Unnamed-code calculations with PBEsol gave the formation energy, mean nearest-neighbour distance and density of the 10 crystals of space group Imm2 that contain nitrogen tabulated below. Mean atomic mass is derived from composition and is not a calculated result.

| crystal | mean atomic mass (u) | formation energy (eV/atom) | mean nearest-neighbour distance (Å) | density (g/cm³) |
|---|---|---|---|---|
| Hf2Ti2NbN5 | 61.57 | -1.7370 | 2.166 | 9.8 |
| Hf2Ti2TaN5 | 70.37 | -1.7227 | 2.168 | 11.2 |
| Hf2Ti2AlN5 | 54.97 | -1.6975 | 2.113 | 9.0 |
| HfNb3N4 | 64.15 | -1.3655 | 2.210 | 9.8 |
| Nb3CrN4 | 48.34 | -1.0946 | 2.139 | 8.0 |
| Hf2Ti2NbC4N | 60.77 | -1.0870 | 2.189 | 9.2 |
| ZrMo2CN2 | 53.86 | -0.6828 | 2.135 | 8.3 |
| ZrNb2Ru2N5 | 54.92 | -0.6756 | 2.137 | 8.9 |
| InB2PN2 | 32.57 | -0.4971 | 1.646 | 3.3 |
| AlGa2SbN2 | 52.70 | -0.2673 | 2.056 | 5.1 |

Of these crystals, HfNb3N4 has the largest mean nearest-neighbour distance, at 2.210 Å, and InB2PN2 the smallest mean nearest-neighbour distance, at 1.646 Å. Crystals with a higher density mostly have a larger mean nearest-neighbour distance. Hf2Ti2AlN5 and Nb3CrN4 run against the tendency. Hf2Ti2AlN5 has the higher density, 9.0 g/cm³ against 8.0 g/cm³, yet the smaller mean nearest-neighbour distance, 2.113 Å against 2.139 Å.